Calculated values of maximum atomic spin moment, formation energy and band gap on the k-point mesh for crystals of four elements

For 16 crystals of four elements, the maximum atomic spin moment, formation energy and band gap on the k-point mesh were calculated with PBE+U using VASP. The results are tabulated below. Gaps under 0.1 eV are given as zero. Mean atomic masses were taken from the chemical formulas, not from the calculations.

| crystal | structure | max. spin moment of an atom (μB) | mean atomic mass (u) | formation energy (eV/atom) | gap on the k-point mesh (eV) |
|---|---|---|---|---|---|
| Ba2LaCo3O7 | P1 | 2.56 | 54 | -2.33 | 0.00 |
| Mn2Cu2OF6 | Fd-3m | 4.52 | 33 | -2.05 | 0.00 |
| KMn4Fe3O12 | Im-3 | 4.26 | 31 | -1.72 | 0.00 |
| SrGd2Ga3Ag8 | C2/m | 6.95 | 105 | -0.30 | 0.00 |
| Rb2Sc2Cr2O7 | P-3m1 | 2.57 | 37 | -2.33 | 0.00 |
| GdIn2Ir4Si4 | I-42m | 6.92 | 115 | -0.66 | 0.00 |
| CrAg2SnO5 | P1 | 2.18 | 52 | -1.29 | 0.33 |
| MnBi2O2F5 | P-1 | 3.87 | 60 | -2.44 | 1.22 |
| BaMn2Fe2O8 | R-3 | 4.13 | 37 | -1.96 | 1.26 |
| Sr3CrMoO7 | I4mm | 2.87 | 44 | -2.78 | 1.44 |
| TaMnAgO4 | P4_322 | 4.62 | 58 | -2.25 | 1.59 |
| VCoO2F4 | P3_1 | 3.00 | 27 | -2.30 | 1.66 |
| VMn2PO7 | Cm | 4.61 | 28 | -2.46 | 1.67 |
| LiFeCoF6 | P321 | 4.42 | 26 | -2.69 | 2.59 |
| Rb2CaCoF6 | P4/mmm | 2.78 | 38 | -3.19 | 3.12 |
| BaAl4NiO8 | Imm2 | 1.82 | 31 | -3.01 | 3.46 |

Across the table, the formation energy ranged from -3.19 eV/atom for Rb2CaCoF6 to -0.30 eV/atom for SrGd2Ga3Ag8. In general, the formation energy was lower where the band gap on the k-point mesh was larger. An exception appeared between BaMn2Fe2O8 and Ba2LaCo3O7. The band gap on the k-point mesh was 1.26 eV for BaMn2Fe2O8 and 0.00 eV for Ba2LaCo3O7, but the formation energy was -1.96 eV/atom and -2.33 eV/atom, so the formation energy of BaMn2Fe2O8 was higher. The calculations gave no information on whether each crystal can actually be made. Some of them exist only on paper.